Below are the density, mean nearest-neighbour distance and density of states near the Fermi level of 7 crystals that contain indium. None of these numbers are measured. They come from r2SCAN+D4 calculations done in VASP.

\begin{tabular}{lrrr}
\hline
crystal & density (g/cm³) & mean nearest-neighbour distance (Å) & DOS within 0.2 eV of the Fermi level (states/eV per atom) \\
\hline
NaInI4 (P3m1) & 5.042 & 3.10 & 0.62 \\
InP2BrO4 (P4/mmm) & 5.156 & 2.13 & 0.11 \\
InB2PN2 (P3m1) & 5.317 & 1.79 & 0.12 \\
In2AsP (R-3m) & 6.448 & 2.77 & 0.50 \\
BaIn4 (I4/mmm) & 6.623 & 3.07 & 0.24 \\
InAgSe2 (R-3m) & 7.102 & 2.79 & 0.16 \\
In3Sb2N (Immm) & 7.175 & 2.56 & 0.32 \\
\hline
\end{tabular}

Crystals with a higher density of states near the Fermi level tend to have a larger mean nearest-neighbour distance as well, though this is a tendency rather than a strict rule. In2AsP goes against this. Its density of states near the Fermi level is higher than that of BaIn4 (0.50 states/eV per atom against 0.24 states/eV per atom), yet its mean nearest-neighbour distance is smaller (2.77 Å against 3.07 Å). Likewise, In3Sb2N has a higher density of states near the Fermi level than InAgSe2 (0.32 states/eV per atom and 0.16 states/eV per atom), while the mean nearest-neighbour distance of In3Sb2N, 2.56 Å, is smaller than the 2.79 Å found for InAgSe2.